**Calculated density of states near the Fermi level and work function of films that contain gold**

This table gives calculated values of the density of states near the Fermi level and work function for 6 films that contain gold. The calculations were carried out with WC in GPAW. Before these calculations, the structures had been relaxed with PBE.

<table>
<tr><th>crystal</th><th>crystal structure</th><th>film</th><th>DOS within 0.2 eV of the Fermi level (states/eV per atom)</th><th>work function (eV)</th></tr>
<tr><td>InAu2Pd6Sb3(100)</td><td>–</td><td>8 Å, Au at the surface</td><td>0.607</td><td>5.04</td></tr>
<tr><td>AuPdSn8(010)</td><td>C222</td><td>17.6 Å</td><td>0.465</td><td>4.11</td></tr>
<tr><td>In2AuSn2(001)</td><td>C2/m</td><td>6.4 Å</td><td>0.438</td><td>4.24</td></tr>
<tr><td>Au5Pt(100)</td><td>C2/m</td><td>21.2 Å</td><td>0.377</td><td>5.32</td></tr>
<tr><td>Li2Ag3Au(10-10)</td><td>–</td><td>8 Å, Au at the surface</td><td>0.291</td><td>4.61</td></tr>
<tr><td>ZnAu(110)</td><td>CsCl type</td><td>9.0 Å</td><td>0.235</td><td>4.81</td></tr>
</table>

The work function does not follow the density of states near the Fermi level in any evident way here. The values of work function span the interval between AuPdSn8(010), at 4.11 eV, and Au5Pt(100), at 5.32 eV.